Fermi velocity, volume per atom, density and band gap computed for crystals that contain boron

Calculations with r2SCAN in VASP were carried out for 10 crystals that contain boron, and the resulting Fermi velocity, volume per atom, density and band gap are tabulated below.

| crystal | structure | mean Fermi velocity (×10⁵ m/s) | volume per atom (Å³) | density (g/cm³) | band gap (eV) |
|---|---|---|---|---|---|
| ScBP2 | P3m1 | 2.71 | 16.10 | 3.036 | 0.0 |
| ScBAs2 | P3m1 | 2.75 | 18.28 | 4.669 | 0.0 |
| Mo2BC | R-3m | 4.21 | 10.81 | 8.244 | 0.0 |
| NiB | NiAs type | 4.36 | 8.40 | 6.870 | 0.0 |
| VWB2 | Amm2 | 4.88 | 9.69 | 10.988 | 0.0 |
| Nb2BC | R-3m | 5.40 | 11.73 | 7.383 | 0.0 |
| HoB2 | P6/mmm | 5.69 | 11.86 | 8.709 | 0.0 |
| AgB | P6_3/mmc | 6.30 | 12.91 | 7.635 | 0.0 |
| Zr2BC | P4/mmm | 7.03 | 13.85 | 6.153 | 0.0 |
| InBAsN | R3m | 10.09 | 13.67 | 6.516 | 0.0 |

A tendency is seen for the density to be lower in crystals whose volume per atom is larger. An exception is HoB2: its volume per atom is larger than that of NiB (11.86 Å³ against 8.40 Å³), yet its density is higher (8.709 g/cm³ against 6.870 g/cm³).

HoB2 is denser than NiB even though its volume per atom is larger. This is explained by the heavier atoms of HoB2: their mean atomic mass is 62.2 u, against 34.8 u for NiB. A volume per atom of 18.28 Å³ is calculated for ScBAs2, the largest value in the table. The smallest, 8.40 Å³, belongs to NiB.